## Crystals that contain iron: calculated net spin moment per atom and Fermi velocity

Calculations with revPBE in FLEUR provided the net spin moment per atom and Fermi velocity of 13 crystals that contain iron, which are listed in the table below. The structures were taken from an earlier relaxation with PBE. The mean atomic mass requires no calculation, since it is determined by the formula alone.

```
crystal             net moment per atom (μB)  mean atomic mass (u)  mean Fermi velocity (×10⁵ m/s)
FeIr3 (Cu3Au type)                      0.79                158.13                            3.04
FeNiIr2 (P4/mmm)                        0.86                124.74                            3.16
FeNiPt2 (Pmmm)                          1.09                126.17                            3.07
FeNiPt2 (P4/mmm)                        1.20                126.17                            3.69
FeCoNi2 (F-43m)                         1.41                 58.04                            2.23
FePd (R-3m)                             1.60                 81.13                            3.73
FePd (P4/mmm)                           1.66                 81.13                            4.73
FePd (CsCl type)                        1.71                 81.13                            2.83
Fe2CoNi (Cmmm)                          1.85                 57.33                            2.98
Mn2FeSn (Heusler)                       2.04                 71.11                            4.03
Fe3Pd (Cu3Au type)                      2.14                 68.49                            2.79
Fe3Pt (Cu3Au type)                      2.14                 90.65                            2.91
FeCo (CsCl type)                        2.27                 57.39                            4.09
```

With 2.27 μB, the net spin moment per atom of FeCo is the largest in the table. That of FeIr3, 0.79 μB, is the smallest. For most pairs of crystals, the one with the higher mean atomic mass has the smaller net spin moment per atom. Fe3Pt and FeCoNi2 run against this tendency. Fe3Pt has the higher mean atomic mass of the two (90.65 u and 58.04 u), while its net spin moment per atom is larger (2.14 μB and 1.41 μB). With a mean atomic mass of 58.04 u for FeCoNi2 and 57.39 u for FeCo, the two crystals are almost equal in this respect. Their net spin moment per atom, however, is 1.41 μB and 2.27 μB.